# Table of minimum direct gap and ionisation energy: films with (11-20) faces

Using CP2K 2026.2 at the LDA level, I obtained the minimum direct gap and ionisation energy of 15 films with (11-20) faces, as listed below.

| crystal | crystal structure | film | minimum direct gap (eV) | ionisation energy (eV) |
|---|---|---|---|---|
| Zn5Cd3Hg2O10(11-20) | – | 8 Å, Hg at the surface | 1.03 | 6.385 |
| CdZnS2(11-20) | P3m1 | 3.9 Å | 2.68 | 6.355 |
| MgZn2CdO4(11-20) | P3m1 | 6.5 Å | 1.44 | 6.176 |
| ZnCdSe2(11-20) | P3m1 | 6.2 Å | 1.93 | 5.916 |
| Mg2Zn5Cd3O10(11-20) | – | 8 Å, Mg at the surface | 1.08 | 5.794 |
| CuCl(11-20) | wurtzite | 5.6 Å | 2.01 | 5.598 |
| Cd2TeSe(11-20) | R3m | 6.7 Å | 1.43 | 5.520 |
| SiGe(11-20) | wurtzite | 3.9 Å, H-capped | 3.35 | 5.409 |
| AlInAs2(11-20) | P3m1 | 8.3 Å | 1.51 | 5.372 |
| Hg2TeS(11-20) | R3m | 8.8 Å | 0.69 | 5.248 |
| GaInSb2(11-20) | P3m1 | 4.5 Å | 1.24 | 5.198 |
| GeTe(11-20) | – | 10 Å, Ge at the surface | 0.66 | 4.974 |
| Si2Ge(11-20) | P3m1 | 7.8 Å, H-capped | 1.19 | 4.490 |
| Ge3Sn(11-20) | R3m | 8.3 Å, H-capped | 1.19 | 4.195 |
| LaCuO2(11-20) | R-3m | 7.7 Å | 2.13 | 3.951 |

Knowing the minimum direct gap of a crystal in this table tells me little about its ionisation energy. The ionisation energy ranges from 3.951 eV for LaCuO2(11-20) up to 6.385 eV for Zn5Cd3Hg2O10(11-20). Split into two groups, the table gives a mean ionisation energy of 6.125 eV for the 5 crystals that contain zinc and 4.995 eV for all others.